## Table of volume per atom, band gap and formation energy for crystals of space group P-3m1

Calculated values (r2SCAN+D3(BJ), the unnamed code) of the volume per atom, band gap and formation energy for 11 crystals of space group P-3m1 follow. Mean atomic mass comes from the formula alone, not from the calculations.

| crystal | volume per atom (Å³) | band gap (eV) | mean atomic mass (u) | formation energy (eV/atom) |
|---|---|---|---|---|
| ScInCu2O4 | 13.045 | 1.1 | 43.9 | -1.96 |
| SrCa3Nb2O9 | 14.852 | 3.5 | 35.8 | -3.07 |
| Ba2SrCaNb2O9 | 15.114 | 3.4 | 48.8 | -3.15 |
| BaSrCa2Nb2O9 | 15.521 | 3.6 | 42.3 | -3.11 |
| Si2SeS3 | 19.005 | 1.3 | 38.6 | -0.64 |
| Ta3NbS8 | 19.408 | 0.0 | 74.4 | -1.27 |
| Pt3SnS8 | 19.777 | 1.0 | 80.0 | -0.55 |
| Zr3PtSe8 | 24.554 | 0.5 | 91.7 | -1.21 |
| Ca2Al2Se5 | 25.626 | 1.4 | 58.8 | -1.54 |
| YBr | 30.556 | 0.0 | 84.4 | -1.50 |
| ZrSnTe4 | 31.890 | 0.0 | 120.1 | -0.60 |

Where the band gap is larger, the mean atomic mass is mostly lower. Ba2SrCaNb2O9 and Si2SeS3 do not fit. The band gap is larger for Ba2SrCaNb2O9 (3.4 eV against 1.3 eV), while the mean atomic mass of Ba2SrCaNb2O9 is higher (48.8 u against 38.6 u). The 3 crystals that contain strontium have a mean band gap of 3.5 eV, the others one of 0.7 eV.